### Crystals of space group Cm compared by mean nearest-neighbour distance and formation energy

Calculations with PET-MAD-S 1.6, run in UPET, supplied the mean nearest-neighbour distance and formation energy of the 10 crystals of space group Cm collected in the table below.

| crystal | mean nearest-neighbour distance (Å) | formation energy (eV/atom) |
|---|---|---|
| Al6AsN5 | 1.9397 | -1.2201 |
| Al5Ga3As4N4 | 1.9681 | -0.2871 |
| Al2GaSbN2 | 2.0467 | -0.5524 |
| Si3Ge2SnC2 | 2.0945 | 0.4364 |
| In6SbN5 | 2.2121 | 0.0643 |
| Y3Sc2GaN6 | 2.2403 | -1.6961 |
| Si3Ge2 | 2.3734 | 0.0031 |
| Zn2Cd2HgS5 | 2.4172 | -0.7724 |
| Al2In4SbAs5 | 2.5612 | -0.3807 |
| ScSbTe2S | 2.7122 | -0.4991 |

Of all the crystals listed, Si3Ge2SnC2 has the highest formation energy, namely 0.4364 eV/atom, and Y3Sc2GaN6 the lowest, namely -1.6961 eV/atom. No consistent relation between the formation energy and the mean nearest-neighbour distance emerges from these values.